Calculations with SevenNet-l3i5 in SevenNet provided the Young's modulus and elastic constant C44 for the 8 crystals of space group R32 that contain nitrogen in the following table.

| crystal | Young's modulus (GPa) | C44 (GPa) |
|---|---|---|
| NbCrWN3 | 234.8 | 54.18 |
| VMo2N3 | 304.6 | 91.89 |
| VW2N3 | 325.3 | 98.37 |
| Ta2VN3 | 326.4 | 115.42 |
| CrWMoN3 | 347.9 | 102.10 |
| Ta2WN3 | 378.4 | 126.32 |
| VCr2N3 | 469.9 | 175.18 |
| Ta2NbN3 | 485.9 | 184.82 |

Among these crystals, the highest Young's modulus belongs to Ta2NbN3, at 485.9 GPa, and the lowest to NbCrWN3, at 234.8 GPa. There is a tendency for the Young's modulus to be higher where the elastic constant C44 is higher. This does not hold for Ta2VN3 and CrWMoN3. The elastic constant C44 of Ta2VN3 is higher (115.42 GPa against 102.10 GPa), while its Young's modulus is lower (326.4 GPa against 347.9 GPa). Down one group of the periodic table, the Young's modulus does not change in one direction throughout: VCr2N3 469.9 GPa, VMo2N3 304.6 GPa, VW2N3 325.3 GPa.